Computed maximum atomic spin moment and volume per atom of crystals that contain iron

The table lists maximum atomic spin moment and volume per atom for 19 crystals that contain iron. All values were calculated with PBE in VASP 6.6.1.

```json
[
  {"crystal": "La2Ga4FeNi (Amm2)", "max. spin moment of an atom (μB)": 2.02, "volume per atom (Å³)": 20.33},
  {"crystal": "Sc2FeRh5B2 (P4/mbm)", "max. spin moment of an atom (μB)": 3.18, "volume per atom (Å³)": 13.31},
  {"crystal": "LuFeB3P (Pbam)", "max. spin moment of an atom (μB)": 0.78, "volume per atom (Å³)": 10.51},
  {"crystal": "AlFe6AsN2 (I-42m)", "max. spin moment of an atom (μB)": 1.73, "volume per atom (Å³)": 10.50},
  {"crystal": "FeCoNiPt (R3m)", "max. spin moment of an atom (μB)": 2.74, "volume per atom (Å³)": 12.64},
  {"crystal": "HfFe2 (P6_3/mmc)", "max. spin moment of an atom (μB)": 1.81, "volume per atom (Å³)": 14.12},
  {"crystal": "LiFe2AgO4 (P2/m)", "max. spin moment of an atom (μB)": 3.97, "volume per atom (Å³)": 12.24},
  {"crystal": "Ba2NbFeO6 (Pmm2)", "max. spin moment of an atom (μB)": 3.58, "volume per atom (Å³)": 13.86},
  {"crystal": "Fe2Co2Ni3 (I4mm)", "max. spin moment of an atom (μB)": 2.55, "volume per atom (Å³)": 11.10},
  {"crystal": "Fe3Mo3B (Fd-3m)", "max. spin moment of an atom (μB)": 0.98, "volume per atom (Å³)": 12.27},
  {"crystal": "ScGa6Fe6 (Immm)", "max. spin moment of an atom (μB)": 1.94, "volume per atom (Å³)": 13.89},
  {"crystal": "Fe7Co4Mo6C5 (C2/m)", "max. spin moment of an atom (μB)": 2.22, "volume per atom (Å³)": 10.68},
  {"crystal": "FeCuPt2O4 (C2/m)", "max. spin moment of an atom (μB)": 1.38, "volume per atom (Å³)": 11.16},
  {"crystal": "Y2AlFeO6 (Fm-3m)", "max. spin moment of an atom (μB)": 0.87, "volume per atom (Å³)": 10.33},
  {"crystal": "FeCoNi2 (F-43m)", "max. spin moment of an atom (μB)": 2.71, "volume per atom (Å³)": 11.20},
  {"crystal": "Fe6NiCu (P4/mmm)", "max. spin moment of an atom (μB)": 2.60, "volume per atom (Å³)": 11.71},
  {"crystal": "Zn2FeRu3Pb2 (I4mm)", "max. spin moment of an atom (μB)": 2.58, "volume per atom (Å³)": 16.29},
  {"crystal": "Fe3NiAs8 (P2/m)", "max. spin moment of an atom (μB)": 0.54, "volume per atom (Å³)": 15.60},
  {"crystal": "Fe3CoNi2 (Pmmm)", "max. spin moment of an atom (μB)": 2.63, "volume per atom (Å³)": 11.31}
]
```

In this table, maximum atomic spin moment and volume per atom show no clear relation. At the top of the range in volume per atom stands La2Ga4FeNi with 20.33 Å³. At the bottom stands Y2AlFeO6 with 10.33 Å³.

Volumes from PBE tend to be slightly larger than measured ones, which makes the densities slightly too low.